This page collects calculated density and mean nearest-neighbour distance for 11 crystals of two elements. The calculations used PBEsol as implemented in VASP. Unlike the other columns, the mean atomic mass needs no calculation and follows from the formula.

```
crystal             density (g/cm³)  mean atomic mass (u)  mean nearest-neighbour distance (Å)
Ag3Pd (Cu3Au type)            11.13                   108                                 2.83
CaAg (CsCl type)               5.09                    74                                 3.15
Fe2Sn (Cmmm)                   9.14                    77                                 2.46
LuF3 (P-3c1)                   9.19                    58                                 2.22
SiSe2 (C222_1)                 3.68                    62                                 2.29
Be12Ni (I4/mmm)                2.63                    13                                 2.13
NbAs (rock salt)               7.87                    84                                 2.61
Be3Al (P-6m2)                  2.07                    14                                 2.31
FePd5 (Cm)                    11.45                    98                                 2.65
MgS2 (P6_3/mmc)                2.42                    29                                 2.25
MgNb3 (Pm-3n)                  7.05                    76                                 2.69
```

Crystals with a higher mean atomic mass mostly have a higher density as well. The tendency does not hold for MgNb3 and LuF3. With a mean atomic mass of 76 u against 58 u, MgNb3 still has a density of 7.05 g/cm³, which is lower than the 9.19 g/cm³ of LuF3. Although the atoms of MgNb3 are heavier on average than those of LuF3, they take up more room: 17.8 Å³ against 10.5 Å³ per atom. Density is mean atomic mass over volume per atom, so the larger volume makes MgNb3 the less dense crystal. Across the table the density ranges from 2.07 g/cm³ for Be3Al to 11.45 g/cm³ for FePd5.